Ionisation energy and electron affinity of films that contain barium

We calculated the ionisation energy and electron affinity of 10 films that contain barium with PBEsol in GPAW, and the results are listed below.

```
crystal,crystal structure,film,ionisation energy (eV),electron affinity (eV)
BaCa2F6(10-10),P-3m1,10.5 Å,6.904,1.17
Ba2BrCl3(001),–,"9 Å, Br at the surface",6.849,1.79
Ba3Cl5F(10-10),–,"14 Å, F at the surface",6.837,2.05
BaCl2(010),Pnma,9.3 Å,6.670,1.65
BaTa2O6(100),Pbam,12.2 Å,5.874,3.22
Ba2Ca3Cl10(001),–,"10 Å, Ba at the surface",5.359,1.16
BaS(110),rock salt,9.1 Å,3.916,1.88
BaSrTiO4(100),I4mm,7.9 Å,3.787,1.41
BaGe3(10-11),P6_3/mmc,3.8 Å,3.697,3.17
BaH2(001),Pnma,7.8 Å,3.685,1.16
```

For these crystals, the ionisation energy and the electron affinity appear to vary independently of each other. Compare BaGe3(10-11) with BaH2(001): the ionisation energy is almost equal, 3.697 eV against 3.685 eV, while the electron affinity is 3.17 eV against 1.16 eV.